Calculated values of lattice parameter a, density and Fermi velocity are tabulated for 6 crystals with the bcc structure. The method is r2SCAN+D3(BJ) and the unnamed program.

<table>
<tr><th>crystal</th><th>a (Å)</th><th>density (g/cm³)</th><th>mean Fermi velocity (×10⁵ m/s)</th></tr>
<tr><td>Ti</td><td>3.22</td><td>4.74</td><td>3.10</td></tr>
<tr><td>V</td><td>2.96</td><td>6.50</td><td>4.20</td></tr>
<tr><td>Nb</td><td>3.28</td><td>8.73</td><td>5.97</td></tr>
<tr><td>Ta</td><td>3.29</td><td>16.85</td><td>6.29</td></tr>
<tr><td>Mo</td><td>3.14</td><td>10.33</td><td>8.51</td></tr>
<tr><td>Ag</td><td>3.24</td><td>10.53</td><td>14.44</td></tr>
</table>

Where the density is higher, the Fermi velocity is mostly higher too. Compare Ta with Mo: the density is 16.85 g/cm³ and 10.33 g/cm³ respectively, so Ta has the higher density, yet its Fermi velocity is lower (6.29 ×10⁵ m/s against 8.51 ×10⁵ m/s). Of all the entries, Ag has the highest Fermi velocity, at 14.44 ×10⁵ m/s. The lowest is that of Ti, at 3.10 ×10⁵ m/s. Mo and Ag have nearly the same density (10.33 g/cm³ and 10.53 g/cm³) but clearly different Fermi velocities (8.51 ×10⁵ m/s and 14.44 ×10⁵ m/s).